Calculated mean nearest-neighbour distance and work function for films with (010) faces

The table below lists the mean nearest-neighbour distance and work function of 14 films with (010) faces, all calculated with PBE in VASP 6.6.1.

```
crystal         crystal structure                     film  mean nearest-neighbour distance (Å)  work function (eV)
Ni2SiGe(010)               Pmn2_1                   10.8 Å                                2.331               4.662
Co3NiCu(010)                 Imm2                    7.1 Å                                2.419               4.672
Pt2SiGe(010)               Pmn2_1                   11.6 Å                                2.467               4.752
TiSi2(010)                   Fddd                    8.3 Å                                2.515               4.506
HfTiSi4(010)                 Amm2                    5.4 Å                                2.517               4.471
Ti3Ta2Mo5(010)                  –  12 Å, Ta at the surface                                2.680               4.751
W3Mo(010)                    Immm                    9.0 Å                                2.689               4.736
TiMo2(010)                   Fmmm                    6.9 Å                                2.690               4.636
W5Mo(010)                    Cmmm                    6.7 Å                                2.695               4.883
CuAuSn8(010)                 C222                   11.7 Å                                2.787               4.008
ZrSn2(010)                   Fddd                    4.8 Å                                2.986               4.447
CaSb2(010)                      –   9 Å, Ca at the surface                                3.011               3.781
BaSb2(010)                   C2/m                    5.1 Å                                3.060               3.822
KSb(010)                   P2_1/c                   17.7 Å                                3.214               3.176
```

The mean nearest-neighbour distance and the work function mostly move in opposite directions here. Not every pair fits. W5Mo(010) has a mean nearest-neighbour distance of 2.695 Å and Ni2SiGe(010) one of 2.331 Å, so the mean nearest-neighbour distance of W5Mo(010) is larger, but the work function of W5Mo(010) is larger: 4.883 eV, compared with 4.662 eV for Ni2SiGe(010). W5Mo(010) has the largest work function here, 4.883 eV, while KSb(010) has the smallest work function, 3.176 eV. Among the crystals that contain antimony, 3 in all, the mean work function is 3.593 eV, while the remaining crystals average 4.593 eV.